Listed below are 14 point defects in crystals that contain tin with their distance to the site's neighbours and change in volume per atom, calculated in MACE at the MACE-MPA-0 level.

| crystal | crystal structure | defect | mean distance to neighbours (Å) | change in volume (%) |
|---|---|---|---|---|
| Si5GeSnC5 | P3m1 | 20% B | 2.2251 | 1.00 |
| Ge4SnTe5 | Cm | 10% Bi | 3.1089 | 0.59 |
| IrSn2 | fluorite | 25% Pt | 2.8119 | 1.59 |
| SnC | zinc blende | 25% B | 1.7703 | −16.78 |
| GeSn3O8 | Immm | In-doped, cell of 24 atoms | 2.1423 | 0.64 |
| Mg2GeSnN4 | Pc | 12.5% Cu | 2.1270 | −0.51 |
| Pt3Sn | Cmmm | Al-doped, −1.5% biaxial strain in the (110) plane, cell of 32 atoms | 2.7874 | −1.18 |
| CoNiSn4 | P4/mmm | Fe-doped, cell of 24 atoms | 2.7005 | −0.35 |
| MgZnSnSe4 | I-4 | Au-doped, cell of 35 atoms | 2.6103 | −0.02 |
| Sn4PbSe5 | I4/mmm | 25% Ga | 2.9760 | −3.78 |
| Cu2ZnSnSe4 | I-4 | Cl-doped, cell of 40 atoms | 2.6479 | 0.61 |
| Ge2SnN4 | Cc | 12.5% Fe | 1.9468 | 0.11 |
| Si3SnO8 | Pmmm | Ag-doped, cell of 36 atoms | 2.0489 | 3.64 |
| Si4Ge5Sn | Cm | B-doped, cell of 30 atoms | 2.1366 | −2.85 |

No consistent trend connects the change in volume per atom with the distance to the site's neighbours here.